Calculations with PBE in VASP 6.6.1 give the net spin moments per atom for the 10 crystals that contain indium in the table below. Note the difference in origin: the mean atomic mass follows from the formula, while the other values were calculated.

```
crystal                net moment per atom (μB)  mean atomic mass (u)
In4Ni5Sn3 (I4mm)                            0.0                 92.41
Y2In8Ni (P4/mmm)                            0.0                105.01
Cr10In2Ge3Sn (Fmm2)                         0.0                 67.89
InFe2BiO6 (R3)                              0.0                 53.15
In2Ni8As (P4/mmm)                           0.0                 70.37
In2Co (I4/mmm)                              0.2                 96.19
Ca4Mn2In2O11 (P4/mmm)                       0.3                 35.57
MnAlInNi (P4mm)                             0.7                 63.86
InFe2Co4Pb (R-3m)                           1.4                 83.68
SmLuIn2 (Heusler)                           1.5                138.74
```

For these crystals, the mean atomic mass does not rise or fall in any regular way with the net spin moment per atom.